## Table of volume per atom and density for crystals that contain hafnium

This table gathers calculated volume per atom and density for 10 crystals that contain hafnium. The calculations were done in GPAW with PBEsol. The column with the mean atomic mass needs no calculation, since the formula fixes it.

| crystal | structure | volume per atom (Å³) | mean atomic mass (u) | density (g/cm³) |
|---|---|---|---|---|
| Hf3Rh3Si2Ge | P-6 | 15.67 | 108.1 | 11.46 |
| Hf2Ni2GeSn | P-4m2 | 17.31 | 111.0 | 10.64 |
| Hf3Ti3C4 | P3m1 | 13.54 | 72.7 | 8.91 |
| CeHfO4 | P4/nmm | 11.89 | 63.8 | 8.91 |
| Zr2HfWSi4 | Pm | 16.21 | 82.1 | 8.41 |
| ZrHf3Se8 | I-42m | 23.14 | 104.9 | 7.53 |
| Hf3Si4Ge7 | Cm | 18.54 | 82.6 | 7.40 |
| Hf2TiNbO8 | Pmmm | 11.84 | 52.1 | 7.32 |
| HfSeS | R3m | 23.46 | 96.5 | 6.83 |
| HfTi7Si7Ge | Pm | 14.98 | 48.9 | 5.42 |

As a rule of thumb for this table, the mean atomic mass is higher in crystals whose volume per atom is larger. The tendency does not hold everywhere. Compare Hf3Si4Ge7 and Hf3Rh3Si2Ge: the volume per atom is 18.54 Å³ for Hf3Si4Ge7 and 15.67 Å³ for Hf3Rh3Si2Ge, while the mean atomic mass is 82.6 u for Hf3Si4Ge7 and 108.1 u for Hf3Rh3Si2Ge, so the mean atomic mass of Hf3Si4Ge7 is lower. Taking only the 3 crystals that contain titanium, we get a mean volume per atom of 13.45 Å³. The other crystals give 18.03 Å³.